# Table of electron affinity, ionisation energy and band gap for films that contain indium

The table lists the electron affinity, ionisation energy and band gap of 11 films that contain indium, calculated with PBE in GPAW.

| crystal | crystal structure | film | electron affinity (eV) | ionisation energy (eV) | band gap (eV) |
|---|---|---|---|---|---|
| InBi(110) | – | 10 Å, Bi at the surface | 3.97 | 4.2 | 0.20 |
| InAlSb2(11-20) | R3m | 11.4 Å | 4.06 | 4.7 | 0.65 |
| In2AsP(001) | P2_13 | 11.1 Å | 4.40 | 4.9 | 0.51 |
| AlInSbP(11-20) | R3m | 6.4 Å | 4.76 | 5.0 | 0.21 |
| AlIn5N6(10-10) | P31m | 5.3 Å | 4.70 | 5.0 | 0.29 |
| GaInAsP(11-20) | R3m | 6.2 Å | 4.48 | 5.1 | 0.59 |
| In3SbAsN(11-20) | P3m1 | 4.2 Å | 3.87 | 5.1 | 1.26 |
| AlIn4P5(100) | Imm2 | 6.2 Å | 4.59 | 5.4 | 0.77 |
| AlInBAs3(11-20) | P3m1 | 3.9 Å | 3.94 | 5.4 | 1.47 |
| InHO2(100) | Pmn2_1 | 11.7 Å | 4.86 | 6.4 | 1.49 |
| ScInO3(11-20) | R3c | 10.9 Å | 4.68 | 6.6 | 1.94 |

Where the band gap is larger, the ionisation energy is usually higher as well. Compared with AlInSbP(11-20), InAlSb2(11-20) has the larger band gap (0.65 eV against 0.21 eV) and still the lower ionisation energy (4.7 eV against 5.0 eV). The highest ionisation energy is found for ScInO3(11-20) and the lowest for InBi(110), with 6.6 eV and 4.2 eV.